# Computed density, mean nearest-neighbour distance and formation energy for crystals of space group P-3m1 that contain palladium

We calculated the density, mean nearest-neighbour distance and formation energy of 16 crystals of space group P-3m1 that contain palladium with PBEsol, using the unnamed code, and collected the results in this table.

| crystal | density (g/cm³) | mean nearest-neighbour distance (Å) | formation energy (eV/atom) |
|---|---|---|---|
| Th3HfPd12 | 12.90 | 2.8493 | −0.92 |
| Au5PdSn6 | 11.35 | 2.7923 | −0.27 |
| ThHf3Pd12 | 13.18 | 2.7857 | −0.89 |
| PdPt2Sn6 | 9.98 | 2.7836 | −0.47 |
| AuPdSn2 | 10.74 | 2.7483 | −0.39 |
| In2Au2Pd | 12.12 | 2.7415 | −0.22 |
| AgPdSn2 | 8.93 | 2.7386 | −0.29 |
| AgAuPd2Sn2 | 11.87 | 2.7308 | −0.31 |
| PdPtSn2 | 11.24 | 2.7281 | −0.58 |
| CuPd5Sn6 | 9.29 | 2.6933 | −0.47 |
| CuPdSn2 | 8.91 | 2.6593 | −0.31 |
| Ag3Pd2 | 10.01 | 2.6489 | 0.19 |
| NiPdSn2 | 9.17 | 2.6119 | −0.42 |
| Ni6Cu2PdSn3 | 9.97 | 2.5200 | −0.20 |
| Pd3Si2 | 8.44 | 2.4702 | −0.54 |
| Ni5Pd | 9.82 | 2.4537 | 0.09 |

The mean nearest-neighbour distance and the density mostly move together, so a larger mean nearest-neighbour distance usually means a higher density. AgPdSn2 and Ag3Pd2 go against the trend. With 2.7386 Å against 2.6489 Å, AgPdSn2 has the larger mean nearest-neighbour distance, yet its density of 8.93 g/cm³ is lower than the 10.01 g/cm³ of Ag3Pd2. On average, the density is 11.52 g/cm³ for the 4 crystals that contain gold and 10.15 g/cm³ for the rest.